In this example we computed the surface energy and mean nearest-neighbour distance of 7 films with (11-20) faces that contain antimony. Every calculation used PBE and was run in the unnamed code.

```
crystal            crystal structure    film  surface energy (J/m²)  mean nearest-neighbour distance (Å)
Na6BiSb(11-20)                 P-6m2  10.9 Å                   0.32                               3.1183
In2BSb2P(11-20)                 P3m1   8.4 Å                   0.26                               2.4259
Li4CuAgSb2(11-20)                R3m  11.5 Å                   0.47                               2.6649
Sb(11-20)                       R-3m   8.7 Å                   0.32                               2.8921
Y2Ni2BiSb(11-20)                 R3m   4.5 Å                   1.07                               2.5641
Ga4SbAsP2(11-20)                 R3m   4.1 Å                   0.40                               2.3768
Ga4InSb5(11-20)                  R3m   6.7 Å                   0.42                               2.7024
```

The mean nearest-neighbour distance was largest for Na6BiSb(11-20) at 3.1183 Å and smallest for Ga4SbAsP2(11-20) at 2.3768 Å. We looked for a trend between the mean nearest-neighbour distance and the surface energy and did not find one in this table.